Here we compare 16 point defects in crystals that contain cobalt. For each, the table gives the maximum atomic spin moment and density of states near the Fermi level. These were calculated with LDA, using VASP 6.6.1. The atomic positions and cells had already been relaxed with r2SCAN.

| crystal | crystal structure | defect | max. spin moment of an atom (μB) | DOS within 0.4 eV of the Fermi level (states/eV per atom) |
|---|---|---|---|---|
| AlFeCo2 | Heusler | Mn-doped, cell of 32 atoms | 2.654 | 0.738 |
| Fe3Co5Pd2 | P3m1 | 16.7% Al | 2.635 | 1.351 |
| FeCo2Si | Heusler | Ge-doped, cell of 32 atoms | 2.588 | 1.265 |
| CoCuSn4 | P4/mmm | Mn-doped, cell of 24 atoms | 2.511 | 0.549 |
| FeCo8Ni3 | P-31m | Co-on-Ni antisite (site 2 of 2), cell of 36 atoms | 2.337 | 1.256 |
| CrCo2Si | Heusler | Nb-doped, cell of 32 atoms | 2.074 | 0.893 |
| Al3Co | P4/mmm | Mn-doped, cell of 32 atoms | 1.829 | 0.513 |
| Al2CoRu | R-3m | Fe-doped, cell of 32 atoms | 1.671 | 0.613 |
| Co | fcc | Sb-doped, cell of 27 atoms | 1.627 | 1.276 |
| AlCo | CsCl type | Co-on-Al antisite, cell of 32 atoms | 1.383 | 0.620 |
| TaCo4Ir | F-43m | Co vacancy, cell of 23 atoms | 1.266 | 1.425 |
| TaCoW2 | F-43m | W vacancy (next to 4 Co and 4 W), cell of 31 atoms | 1.055 | 0.907 |
| NbAlCo2 | Heusler | H interstitial, cell of 33 atoms | 0.859 | 0.776 |
| TaAlCo2 | Heusler | Zr-doped, cell of 32 atoms | 0.754 | 0.764 |
| CaCo2P2 | I4/mmm | P-on-Co antisite, cell of 25 atoms | 0.547 | 0.646 |
| ZrCo2Si2 | I4/mmm | V-doped, cell of 25 atoms | 0.160 | 0.666 |

There is no clear tendency linking the maximum atomic spin moment to the density of states near the Fermi level here. Mn-doped AlFeCo2 and Fe3Co5Pd2 with 16.7% Al are a useful pair. They share nearly the same maximum atomic spin moment (2.654 μB and 2.635 μB). Yet their density of states near the Fermi level is clearly different (0.738 states/eV per atom and 1.351 states/eV per atom).